# On the Poisson's ratio and transverse speed of sound of crystals of space group Amm2

For 19 crystals of space group Amm2, Poisson's ratio and transverse speed of sound were calculated with PET-OMAD-S in UPET and are tabulated below.

| crystal | Poisson's ratio | transverse speed of sound (km/s) |
|---|---|---|
| KBC7 | 0.2283 | 5.884 |
| V6BC3 | 0.2212 | 5.555 |
| Zr3HfSi8 | 0.2062 | 4.016 |
| HfTiSi4 | 0.2132 | 3.875 |
| TiTaAl4 | 0.2482 | 3.521 |
| ZrWSi3Ge | 0.2471 | 3.507 |
| Mo6BC3 | 0.3379 | 3.483 |
| ZrWSi2Ge2 | 0.2480 | 3.318 |
| WMoN2 | 0.3439 | 3.053 |
| Ti2Pd3MoGe3 | 0.3376 | 2.650 |
| La2AlSi | 0.3374 | 2.029 |
| Y2GaSn2As | 0.3389 | 1.917 |
| Y2GaSn2Sb | 0.3368 | 1.859 |
| Ba2Ge5Sn | 0.2663 | 1.818 |
| ZnCd3TeSe2S | 0.3479 | 1.750 |
| Zn3Ag5 | 0.3787 | 1.716 |
| Cd4TeSeS2 | 0.3683 | 1.673 |
| Y2GaSn2Bi | 0.3561 | 1.605 |
| Sr3Ca3Au2Hg2 | 0.3143 | 1.448 |

With 5.884 km/s, KBC7 tops the table in transverse speed of sound. At the bottom is Sr3Ca3Au2Hg2, with 1.448 km/s. Where the transverse speed of sound is higher, the Poisson's ratio is usually lower. This does not hold for WMoN2 and Sr3Ca3Au2Hg2. Although WMoN2 has the higher transverse speed of sound (3.053 km/s against 1.448 km/s), its Poisson's ratio of 0.3439 is higher than the 0.3143 of Sr3Ca3Au2Hg2. ZrWSi3Ge and Mo6BC3 have nearly the same transverse speed of sound (3.507 km/s, 3.483 km/s) but clearly different Poisson's ratios (0.2471, 0.3379).